**Computed band gap, density of states near the Fermi level, density and volume per atom of crystals of four elements**

For 6 crystals of four elements, the band gap, density of states near the Fermi level, density and volume per atom were calculated with r2SCAN using VASP, and the results are collected in the table.

```
crystal             band gap (eV)  DOS within 0.2 eV of the Fermi level (states/eV per atom)  density (g/cm³)  volume per atom (Å³)
Sc4Sb2AsP (P2/m)             0.00                                                       0.16            4.894                22.447
KNi2Sb2P2 (Immm)             0.00                                                       0.41            4.909                22.323
In3AgSe2N2 (P-4m2)           0.00                                                       0.14            6.318                20.969
ScZrInC (P-6m2)              0.00                                                       0.55            5.908                18.482
InNiAg2Au (R3m)              0.00                                                       0.40           11.429                17.034
Ni3PtSi3Ge (Pm)              0.00                                                       0.28            8.382                13.076
```

Of the crystals in the table, InNiAg2Au had the highest density, at 11.429 g/cm³, and Sc4Sb2AsP the lowest density, at 4.894 g/cm³. A higher density tended to go with a smaller volume per atom in this set. In3AgSe2N2 did not follow this tendency. Its density was higher than that of ScZrInC (6.318 g/cm³ against 5.908 g/cm³), yet its volume per atom was larger, at 20.969 Å³ against 18.482 Å³. The higher density of In3AgSe2N2 came from its heavier atoms. Their mean mass was 79.8 u, compared with 65.8 u for ScZrInC, and this outweighed the larger volume per atom of In3AgSe2N2.

It should be kept in mind that calculations of this kind do not establish that every crystal here can be made. Some are known only on paper.